Band gaps for a set of crystals of space group R3m

Below are band gaps for 14 crystals of space group R3m. These are calculated values, obtained with HSE06 in VASP. The crystal structures were relaxed beforehand with rev-vdW-DF2. Mean atomic mass comes from the chemical formula, not from the calculations.

```
crystal      mean atomic mass (u)  band gap (eV)
Fe2AsI                      78.38           0.00
GeBi2Se4                   115.21           0.46
ScGeSbTe4                  107.11           0.48
Ge2As2Te4S                  93.06           0.56
GaTe                        98.66           0.80
SiPbP2                      74.31           0.80
GeTe                       100.11           0.81
GeBi2Te2Se2                129.10           0.82
Sc2TeSe2                    75.09           0.96
CuBiNCl                     80.50           0.98
ScGeBiTe4                  119.57           1.06
AgBiNCl                     91.58           1.38
WS2                         82.65           1.60
BN                          12.41           5.40
```

In this table the mean atomic mass and the band gap show no clear relation. The mean band gap is 2.59 eV for crystals that contain nitrogen, of which there are 3. For the rest it is 0.76 eV.

These calculations do not tell us whether each crystal can be made. Some of them exist only on paper.